The table lists the maximum shift of a host atom, density of states near the Fermi level and defect formation energy of 8 point defects in crystals that contain gold, calculated with PBEsol in Quantum ESPRESSO 7.5.

| crystal | crystal structure | defect | max. shift of a host atom (Å) | DOS within 0.4 eV of the Fermi level (states/eV per atom) | defect formation energy (eV) |
|---|---|---|---|---|---|
| Au3Pd | I4/mmm | Au vacancy (site 1 of 2), cell of 31 atoms | 0.06 | 0.4 | 1.2 |
| AuPd | R-3m | H interstitial, cell of 33 atoms | 0.08 | 0.6 | -0.3 |
| Cu3Au | P-6m2 | Au-on-Cu antisite (next to 12 Cu), cell of 36 atoms | 0.09 | 0.3 | -0.2 |
| Co3Au | Cu3Au type | Au-on-Co antisite, cell of 32 atoms | 0.11 | 1.1 | -0.2 |
| ScAuGe | P6_3mc | Au-on-Sc antisite, cell of 36 atoms | 0.12 | 0.3 | 3.0 |
| LaAl3Au | I4mm | Al-on-Au antisite, cell of 25 atoms | 0.18 | 0.3 | 1.4 |
| AgAu2 | P-3m1 | O interstitial, cell of 28 atoms | 0.20 | 0.3 | 1.5 |
| Au | fcc | Au interstitial, cell of 28 atoms | 0.41 | 0.3 | 5.9 |

The maximum shift of a host atom is largest for the Au interstitial in Au, at 0.41 Å, and smallest for the Au vacancy in Au3Pd, at 0.06 Å. The table shows a tendency for the defect formation energy to rise with the maximum shift of a host atom. The Au-on-Cu antisite in Cu3Au departs from this tendency: its maximum shift of a host atom is larger than that of the Au vacancy in Au3Pd (0.09 Å against 0.06 Å), yet its defect formation energy is lower (-0.2 eV against 1.2 eV).